The following values of Debye temperature, shear modulus, density and bulk modulus were obtained by calculation for 9 crystals that contain silicon. All calculations used PET-OMat-S as implemented in UPET.

| crystal | structure | elastic Debye temperature (K) | shear modulus (GPa) | density (g/cm³) | bulk modulus (GPa) |
|---|---|---|---|---|---|
| Tl2SiF6 | Fm-3m | 122 | 5 | 5.66 | 20.0 |
| TaIrSi | half-Heusler | 313 | 75 | 12.64 | 205.3 |
| Ta4V6SiPb | P-3m1 | 330 | 68 | 11.16 | 178.4 |
| Mg6SiSn2 | Immm | 354 | 30 | 3.08 | 44.6 |
| Ti3Ni4Si | Pm | 411 | 54 | 6.50 | 162.2 |
| Mg2SiGeP4 | I-4 | 421 | 33 | 2.59 | 66.7 |
| CoNi4Si10 | I4/mmm | 430 | 44 | 4.84 | 144.1 |
| W2Si3Ge | P2/m | 514 | 147 | 10.30 | 201.3 |
| CrSi2 | P6_422 | 754 | 138 | 5.04 | 197.9 |

Among these crystals the density is highest for TaIrSi (12.64 g/cm³) and lowest for Mg2SiGeP4 (2.59 g/cm³). The data show that a higher density is usually found alongside a higher bulk modulus.

Against the tendency, Mg2SiGeP4 shows a higher bulk modulus than Tl2SiF6 (66.7 GPa against 20.0 GPa) together with a lower density (2.59 g/cm³ against 5.66 g/cm³). A nearly equal bulk modulus (201.3 GPa for W2Si3Ge, 197.9 GPa for CrSi2) does not bring an equal density here: the values are 10.30 g/cm³ and 5.04 g/cm³.